The table lists the elastic constant C11, density and Debye temperature of 7 crystals of space group R3 that contain phosphorus. All values were calculated with GFN1-xTB in tblite 0.8.0.

| crystal | C11 (GPa) | density (g/cm³) | elastic Debye temperature (K) |
|---|---|---|---|
| Al8AsP7 | 112.32 | 2.7 | 450.04 |
| Al5InAsP5 | 114.23 | 3.0 | 387.47 |
| B6PN5 | 717.29 | 3.3 | 1558.61 |
| Al7As6P | 114.05 | 3.7 | 337.49 |
| AlGa7As6P2 | 107.52 | 5.0 | 316.32 |
| In8AsP7 | 96.94 | 5.3 | 260.01 |
| In7As6P | 75.77 | 5.5 | 174.87 |

The Debye temperature ranges from 174.87 K for In7As6P to 1558.61 K for B6PN5. Where the Debye temperature is higher, the density is mostly lower. B6PN5 and Al8AsP7 do not fit the tendency. The Debye temperature is 1558.61 K for B6PN5 and 450.04 K for Al8AsP7. The density is 3.3 g/cm³ for B6PN5 and 2.7 g/cm³ for Al8AsP7, so the density of B6PN5 is higher.